Calculated effective hole mass, band gap and mean nearest-neighbour distance of crystals that contain caesium

This table collects the calculated effective hole mass, band gap and mean nearest-neighbour distance of 11 crystals that contain caesium. The unnamed code serves for all calculations, which use r2SCAN.

| crystal | structure | hole mass (mₑ) | band gap (eV) | mean nearest-neighbour distance (Å) |
|---|---|---|---|---|
| Cs2InAgBr3Cl3 | Cmcm | 0.670 | 0.56 | 2.8365 |
| CsFeS2 | Immm | 1.329 | 1.36 | 2.5500 |
| Cs2Pb2I5Br | I4/mmm | 0.158 | 1.73 | 3.3588 |
| CsLiMoS4 | F-43m | 1.250 | 1.81 | 2.5066 |
| CsRbO2 | Imm2 | 1.969 | 2.17 | 2.1901 |
| CsLiTaNbO6 | R3m | 1.753 | 3.25 | 1.9987 |
| Cs3RbPb4Br12 | Pm | 1.547 | 3.26 | 3.1081 |
| CsLaZrHfO6 | Cm | 1.434 | 3.59 | 2.2112 |
| CsP4F13 | I-4 | 3.350 | 5.02 | 1.7265 |
| CsSb4F13 | I-4 | 6.710 | 5.22 | 2.0433 |
| CsF | rock salt | 1.974 | 6.14 | 3.0060 |

The effective hole mass and the band gap follow a common trend: where the effective hole mass is larger, the band gap is usually larger too. CsRbO2 and CsLaZrHfO6 illustrate a departure: the effective hole mass is 1.969 mₑ for CsRbO2 and 1.434 mₑ for CsLaZrHfO6, but the band gap of CsRbO2 (2.17 eV) is smaller than that of CsLaZrHfO6 (3.59 eV). With almost equal effective hole mass, 1.969 mₑ for CsRbO2 and 1.974 mₑ for CsF, the two crystals still differ clearly in band gap: 2.17 eV against 6.14 eV.